The following table gives the calculated mean nearest-neighbour distance, minimum optical phonon frequency and elastic constant C13 of 10 crystals of space group P-3m1. The calculations were carried out with PET-OMat-S in UPET 0.3.1.

| crystal | mean nearest-neighbour distance (Å) | min. optical phonon at Γ (cm⁻¹) | C13 (GPa) |
|---|---|---|---|
| Ta2NbC3 | 2.23 | 86 | 212.81 |
| AlMoN2 | 2.07 | 225 | 140.47 |
| FeNi2Pt | 2.52 | 66 | 137.57 |
| TiAl2Co3 | 2.50 | 194 | 97.24 |
| Ni6Cu2PdSn3 | 2.55 | 46 | 91.28 |
| Ti4Ta2CN | 2.32 | 19 | 88.90 |
| Mg4CdSnO6 | 2.20 | -57 | 75.68 |
| Fe3Pd | 2.50 | 26 | 50.61 |
| MgHfAg2Se4 | 2.53 | 10 | 40.56 |
| Cs2BaHfS4 | 2.99 | 22 | 10.87 |

The minimum optical phonon frequency tends to be higher where the elastic constant C13 is higher. An exception is provided by Mg4CdSnO6 and Cs2BaHfS4. The elastic constant C13 is higher for Mg4CdSnO6, at 75.68 GPa compared with 10.87 GPa, yet the minimum optical phonon frequency of Mg4CdSnO6 is lower, at -57 cm⁻¹ compared with 22 cm⁻¹. At one end of the range lies Ta2NbC3, with an elastic constant C13 of 212.81 GPa, and at the other end lies Cs2BaHfS4, with an elastic constant C13 of 10.87 GPa.

By the convention adopted for the table, imaginary phonon frequencies are reported as negative numbers. A structure for which such a frequency is found is not stable in the form in which it was computed.